**Log entry: lattice parameter a and density of states near the Fermi level of crystals with the antifluorite structure**

For 6 crystals with the antifluorite structure we now have lattice parameter a and density of states near the Fermi level, calculated at the LDA level in Quantum ESPRESSO. They are all in the table.

| crystal | a (Å) | DOS within 0.2 eV of the Fermi level (states/eV per atom) |
|---|---|---|
| In2Pt | 6.3044 | 0.369 |
| Al2Au | 5.9539 | 0.299 |
| Al2Cu | 5.6680 | 0.275 |
| Ga2Pt | 5.8666 | 0.376 |
| Al2Ru | 5.7683 | 0.397 |
| Al2Pt | 5.8502 | 0.385 |

Sorting by density of states near the Fermi level leaves the lattice parameter a column without any clear trend.